Calculated band gap, effective electron mass, volume per atom and lattice parameter c of crystals of space group Pm that contain oxygen

The following 6 crystals of space group Pm that contain oxygen were calculated with SCAN, using VASP 6.6.1. For each crystal the table shows the band gap, effective electron mass, volume per atom and lattice parameter c.

```
crystal    band gap (eV)  electron mass (mₑ)  volume per atom (Å³)   c (Å)
Ge2SeSO6             3.1               0.739                  15.9  6.7380
Hf2WMoO10            1.3               0.970                  12.7  7.4067
Pb2SeSO6             3.4               0.580                  14.9  6.4211
HfMoO5               1.2               1.001                  12.7  7.4245
Sr2SeSO6             4.3               0.942                  14.6  6.4132
MgZn2CdO4            1.2               0.224                  13.4  5.7420
```

The effective electron mass and the lattice parameter c tend to go together in this table: a larger effective electron mass usually comes with a larger lattice parameter c. Compare Sr2SeSO6 with Ge2SeSO6. Although Sr2SeSO6 has the larger effective electron mass (0.942 mₑ versus 0.739 mₑ), its lattice parameter c of 6.4132 Å is smaller than the 6.7380 Å of Ge2SeSO6. Looking at the lattice parameter c column, the largest value is 7.4245 Å for HfMoO5 and the smallest is 5.7420 Å for MgZn2CdO4.